The table lists density, lattice parameter c and mean nearest-neighbour distance for 11 crystals of the NiAs type. All values were calculated with r2SCAN+D3(BJ) in VASP.

| crystal | density (g/cm³) | c (Å) | mean nearest-neighbour distance (Å) |
|---|---|---|---|
| AuSn | 11.7 | 5.55 | 2.82 |
| CuSn | 8.3 | 4.98 | 2.59 |
| CuTe | 7.9 | 5.32 | 2.70 |
| CdSe | 6.9 | 6.63 | 2.84 |
| InTe | 6.7 | 7.59 | 3.11 |
| ZnSe | 6.4 | 6.10 | 2.65 |
| CdS | 5.9 | 6.42 | 2.73 |
| BeSe | 5.0 | 5.51 | 2.44 |
| AsS | 4.8 | 7.10 | 2.67 |
| GaS | 4.8 | 6.43 | 2.61 |
| BeS | 2.8 | 5.22 | 2.30 |

7.59 Å for InTe is the largest lattice parameter c listed. The smallest is 4.98 Å, for CuSn. As a rule, where the mean nearest-neighbour distance is larger, the lattice parameter c is larger too. Against the trend, AuSn has a larger mean nearest-neighbour distance than AsS, 2.82 Å against 2.67 Å, and a lattice parameter c that is smaller, 5.55 Å against 7.10 Å. With mean nearest-neighbour distance values of 2.70 Å and 2.67 Å, CuTe and AsS are almost alike. In lattice parameter c they are not: 5.32 Å against 7.10 Å.